## A table of elastic constant C44, shear modulus, elastic constant C11 and formation energy for crystals that contain selenium

The elastic constant C44, shear modulus, elastic constant C11 and formation energy given below for 9 crystals that contain selenium come from calculations with PET-OMAD-S in UPET.

```
crystal	structure	C44 (GPa)	shear modulus (GPa)	C11 (GPa)	formation energy (eV/atom)
Ti2Ge2SeS	P4mm	64	70.2	201	-0.92
MgSe	rock salt	40	42.3	125	-1.27
Ge2SeS3	R-3m	31	36.2	110	-0.25
CdSe	NiAs type	7	12.3	89	-0.44
MgCd4SeS4	I-4m2	24	16.0	84	-0.77
CdPb3Se3S	R3m	31	20.9	79	-0.52
Sn2SeS	P4/mmm	9	22.1	78	-0.44
BeCd3Se2S2	P3m1	16	18.1	77	-0.61
CsAg4Se3	P4/mmm	14	9.9	47	-0.30
```

There is a general tendency for the shear modulus to be higher where the elastic constant C44 is higher. A counterexample is MgCd4SeS4, whose elastic constant C44 (24 GPa) is higher than that of Sn2SeS (9 GPa) but whose shear modulus (16.0 GPa) is lower than the value for Sn2SeS (22.1 GPa). At one end of the range sits Ti2Ge2SeS, whose shear modulus is 70.2 GPa, and at the other end sits CsAg4Se3, with 9.9 GPa.